## Maximum shift of a host atom and outward shift of the neighbours across zinc vacancies in crystals that contain sulfur

For 10 zinc vacancies in crystals that contain sulfur I calculated the maximum shift of a host atom and outward shift of the neighbours with Stillinger-Weber, using LAMMPS 22 Jul 2025, and collected the results below.

```
crystal,crystal structure,defect,max. shift of a host atom (Å),mean outward shift of neighbours (Å)
ZnHg2Te2S,Imm2,"Zn vacancy, cell of 29 atoms",0.42,-0.068
Zn2SeS,P3m1,"Zn vacancy (site 6 of 6), cell of 35 atoms",0.38,-0.353
Zn2Cd2TeSe2S,P3m1,"Zn vacancy (next to 3 S and 1 Se), cell of 31 atoms",0.33,0.242
ZnS,I-4m2,"Zn vacancy, −1.5% biaxial strain in the (001) plane, cell of 31 atoms",0.32,-0.319
Zn2Cd3SeS4,R3m,"Zn vacancy (next to 3 S and 1 Se), cell of 29 atoms",0.17,0.118
Zn3TeSeS,P3m1,"Zn vacancy (next to 3 S and 1 Se), cell of 23 atoms",0.24,0.190
Zn3Cd3Se2S4,P3m1,"Zn vacancy (site 3 of 3), cell of 35 atoms",0.42,-0.406
Zn5Se2S3,Cm,"Zn vacancy (site 5 of 5), cell of 29 atoms",0.34,-0.327
Zn3CdHgS5,R3m,"Zn vacancy (site 2 of 3), cell of 29 atoms",0.35,-0.334
Zn2CdS3,P3m1,"Zn vacancy (site 1 of 2), cell of 23 atoms",0.34,-0.323
```

Crystals with a larger maximum shift of a host atom mostly have a smaller outward shift of the neighbours, though not in every case. Compare the Zn vacancy in ZnHg2Te2S and the Zn vacancy in Zn5Se2S3: the Zn vacancy in ZnHg2Te2S has a maximum shift of a host atom of 0.42 Å and the Zn vacancy in Zn5Se2S3 one of 0.34 Å, so the Zn vacancy in ZnHg2Te2S has the larger maximum shift of a host atom. Its outward shift of the neighbours is larger, though: -0.068 Å for the Zn vacancy in ZnHg2Te2S, -0.327 Å for the Zn vacancy in Zn5Se2S3.